# Calculated outward shift of the neighbours and maximum gap near the Fermi level of point defects in crystals that contain oxygen

Listed are 8 point defects in crystals that contain oxygen with their outward shift of the neighbours and maximum gap near the Fermi level, each calculated with PBEsol+D3 in SIESTA 5.4.2.

| crystal | crystal structure | defect | mean outward shift of neighbours (Å) | max. gap near the Fermi level (eV) |
|---|---|---|---|---|
| Al2CuAuO4 | P-6m2 | O vacancy (next to 3 Al and 1 Cu), cell of 31 atoms | −0.1 | 1.3 |
| SrSb2O6 | P-31m | Sb vacancy, cell of 26 atoms | 0.1 | 1.7 |
| CdO | rock salt | O vacancy, cell of 31 atoms | 0.0 | 0.4 |
| Cs2HgO2 | I4/mmm | O vacancy, −2% biaxial strain in the (001) plane, cell of 24 atoms | −0.2 | 1.6 |
| MgZnO2 | P4/mmm | Zn vacancy, +3% biaxial strain in the (001) plane, cell of 31 atoms | 0.2 | 1.8 |
| In2O3 | R3m | O vacancy (site 2 of 3), cell of 34 atoms | −0.1 | 0.8 |
| Al4SiO8 | C2/m | O vacancy (next to 4 Al), cell of 25 atoms | −0.1 | 3.5 |
| NaHO | Pbcm | O vacancy, cell of 23 atoms | −1.1 | 4.0 |

The values of maximum gap near the Fermi level and outward shift of the neighbours in the table appear unrelated. In the table, the largest outward shift of the neighbours belongs to the Zn vacancy in MgZnO2 (0.2 Å) and the smallest outward shift of the neighbours to the O vacancy in NaHO (−1.1 Å).